**Calculated band gaps across crystals of space group R3m**

Here are 9 crystals of space group R3m with their band gaps. None of these numbers were measured. They come from rev-vdW-DF2 calculations run in Quantum ESPRESSO 7.5. The atom positions and cell shapes come from an earlier relaxation with PBE+D3(BJ). No calculation went into the mean atomic mass. The formula determines it.

\begin{tabular}{lrr}
\hline
crystal & band gap (eV) & mean atomic mass (u) \\
\hline
ScSb3Te2Se4 & 0.466 & 98.13 \\
Bi2Sb2Te3S3 & 0.418 & 114.05 \\
ScBi2SbSe6 & 0.410 & 105.85 \\
Bi2Te2Se & 0.351 & 150.43 \\
In2SeS & 0.343 & 85.17 \\
InSe & 0.174 & 96.90 \\
MoSnSe2S2 & 0.000 & 72.79 \\
TiGePTe2 & 0.000 & 81.33 \\
NbMoSe2S2 & 0.000 & 68.49 \\
\hline
\end{tabular}

By mean atomic mass, ScSb3Te2Se4 and InSe are almost twins, at 98.13 u and 96.90 u. By band gap they are not. It is 0.466 eV for ScSb3Te2Se4 and 0.174 eV for InSe. As a rule, the band gap goes up with the mean atomic mass. It is a tendency, not a law. The tendency does not hold for Bi2Te2Se and ScSb3Te2Se4. With 150.43 u against 98.13 u, Bi2Te2Se has the higher mean atomic mass, but with 0.351 eV against 0.466 eV, its band gap is smaller. Group the crystals by whether they contain antimony. The 3 that do have a mean band gap of 0.431 eV. The others have 0.145 eV.